## Crystals of space group Cmmm: mean nearest-neighbour distance and formation energy

In this exercise we work with 10 crystals of space group Cmmm, whose mean nearest-neighbour distance and formation energy were computed at the PBEsol level in VASP.

```
crystal      mean nearest-neighbour distance (Å)  formation energy (eV/atom)
NbGe3O8                                     1.99                     -1.5627
ZnCu3F8                                     2.00                     -1.6824
BaCa2Ti3O9                                  2.08                     -3.2095
TaMnSe2O2                                   2.18                     -1.3217
TiNi2PtSi8                                  2.37                     -0.3600
CaZn2Cu3                                    2.58                     -0.1848
Mg3ZnSe4                                    2.68                     -1.0351
LaZnPt4                                     2.69                     -0.8078
LiAu2                                       2.69                     -0.2973
CdSn2Pb3Te6                                 3.10                     -0.3161
```

Of all entries, CdSn2Pb3Te6 shows the largest mean nearest-neighbour distance (3.10 Å), while NbGe3O8 shows the smallest (1.99 Å). Mean nearest-neighbour distance and formation energy tend to move together here, a larger mean nearest-neighbour distance mostly coming with a higher formation energy. LaZnPt4 runs against this trend. Its mean nearest-neighbour distance is larger than that of CaZn2Cu3 (2.69 Å against 2.58 Å), yet its formation energy is lower (-0.8078 eV/atom against -0.1848 eV/atom).

As for making these crystals, the calculations leave the question open. Some of them exist only on paper.